Using PBEsol in GPAW, I worked out the electron affinity and band gap for 9 films with (101) faces, and these calculated values make up the table below.

```
crystal	crystal structure	film	electron affinity (eV)	band gap (eV)
PtS(101)	P4_2/mmc	12.1 Å	4.95	0.4
KAlTe2(101)	I4/mcm	8.0 Å	2.79	2.0
NaInTe2(101)	I4/mcm	8.1 Å	3.89	1.1
BaZn2P2(101)	I4/mmm	3.8 Å	3.43	0.7
Si2Sn(101)	I4_1/amd	12.0 Å, H-capped	3.83	0.5
SnF2(101)	P4_12_12	8.6 Å	2.48	3.4
NaMgAs(101)	P4/nmm	11.2 Å	4.39	0.5
BiAsTeO2(101)	–	8 Å, As at the surface	4.60	0.7
SiO2(101)	rutile	9.0 Å	3.21	3.8
```

In most cases a larger band gap goes with a smaller electron affinity. One exception concerns BiAsTeO2(101) and Si2Sn(101). The band gap is larger for BiAsTeO2(101) (0.7 eV) than for Si2Sn(101) (0.5 eV), while the electron affinity of BiAsTeO2(101), at 4.60 eV, is larger than that of Si2Sn(101), at 3.83 eV. Looking at the electron affinity, the two ends of the range are PtS(101) at 4.95 eV and SnF2(101) at 2.48 eV.